## Calculated values of density and mean nearest-neighbour distance for crystals of three elements

The table lists the density and mean nearest-neighbour distance of 16 crystals of three elements, which we calculate with PET-MAD-S 1.6 in UPET. The column of mean atomic masses needs no calculation, since the formula fixes it.

```
crystal   structure  density (g/cm³)  mean nearest-neighbour distance (Å)  mean atomic mass (u)
YScF6         P-3m1             3.86                                 2.15                    31
In5AsN4        Imm2             6.68                                 2.21                    71
Zn3CdAu4       R-3m            13.47                                 2.77                   137
Mo5SiB2      I4/mcm             8.71                                 2.29                    66
YGaO3          C2/m             5.08                                 1.92                    41
Cd2SeS           Cm             5.16                                 2.57                    84
ZrTaC2         R-3m            10.21                                 2.27                    74
SrTiO3     P6_3/mmc             4.95                                 2.08                    37
KGeI3           R3m             3.72                                 2.95                    98
Ga3InN4       P-4m2             6.39                                 1.98                    48
HfTa2C3        Cmcm            13.89                                 2.24                    96
YIn2N3         Cmcm             6.42                                 2.20                    60
RbW2O6        Fd-3m             6.69                                 2.07                    61
MoSO6          P4/n             3.79                                 1.59                    28
PtBiSb           R3            11.92                                 2.73                   175
Li2MgPb     Heusler             5.27                                 2.93                    61
```

MoSO6 gives the smallest mean nearest-neighbour distance we find in this table, 1.59 Å, while KGeI3 gives the largest mean nearest-neighbour distance, 2.95 Å. We see mean atomic mass and mean nearest-neighbour distance move together in most rows: a crystal with a higher mean atomic mass usually has a larger mean nearest-neighbour distance. HfTa2C3 and Li2MgPb go against this tendency. The mean atomic mass of HfTa2C3 is higher (96 u against 61 u), yet its mean nearest-neighbour distance is smaller (2.24 Å against 2.93 Å). The mean atomic mass of YIn2N3 is 60 u and that of Li2MgPb is 61 u, almost the same, yet the mean nearest-neighbour distance differs clearly, 2.20 Å against 2.93 Å.